## Tabulated band gaps of crystals of space group C2

The following table contains calculated values of the band gaps for 9 crystals of space group C2. The calculations were performed in GPAW 26.7.0 with r2SCAN+D3(BJ). All crystal structures had been relaxed with PBEsol before the present calculations were made. It should be kept in mind that the mean atomic mass follows from the composition and was not calculated.

```
crystal      mean atomic mass (u)  band gap (eV)
Si2SnO6                        30            4.1
Al4N3F3                        21            3.7
AlGa2InP4                      51            1.9
AlGa3InAs5                     73            1.0
AlGa2In2As5                    77            0.8
BaSrGa4Te8                    109            0.4
Ga2In4As5P                     84            0.4
InTlTe5                       137            0.4
In4N3F3                        56            0.3
```

As a rule, though not without exceptions, the crystals with the larger band gap are those with the lower mean atomic mass. The tendency is not followed by AlGa2In2As5 and In4N3F3. Here AlGa2In2As5 has the larger band gap, 0.8 eV compared with 0.3 eV, while its mean atomic mass of 77 u is higher than the value of 56 u for In4N3F3.